**Young's modulus and bulk modulus in crystals of space group Pnma, computed values**

The table lists Young's modulus and bulk modulus for 15 crystals of space group Pnma, all calculated at the SevenNet-l3i5 level with SevenNet.

```
crystal  Young's modulus (GPa)  bulk modulus (GPa)
Na2HIO                   12.21                11.2
CuAsO                    44.56                61.5
BaSO3                    47.03                41.3
Sc2SnO5                  82.85                82.8
PtSi                     87.45               156.0
In2SnO5                 106.24                93.5
CoAs                    134.59               154.7
Al2SnO5                 145.05               125.8
HfTaSi                  156.35               150.7
TiPtSi                  159.23               187.9
ZrPtSi                  159.26               178.9
HfSnO3                  160.46               114.5
ZrSi                    176.52               134.5
CoReP                   187.13               287.2
MgGeO3                  266.72               186.1
```

The bulk modulus ranges from 11.2 GPa for Na2HIO to 287.2 GPa for CoReP. In general, bulk modulus and Young's modulus go up together here, with a few departures.

PtSi and HfSnO3 go against this: PtSi has the higher bulk modulus (156.0 GPa against 114.5 GPa), yet its Young's modulus is lower, 87.45 GPa against 160.46 GPa. The bulk modulus hardly separates TiPtSi (187.9 GPa) from MgGeO3 (186.1 GPa), yet the Young's modulus does: 159.23 GPa against 266.72 GPa. Splitting the table, the 8 crystals that contain oxygen give a mean bulk modulus of 89.6 GPa, and the remaining ones 178.6 GPa.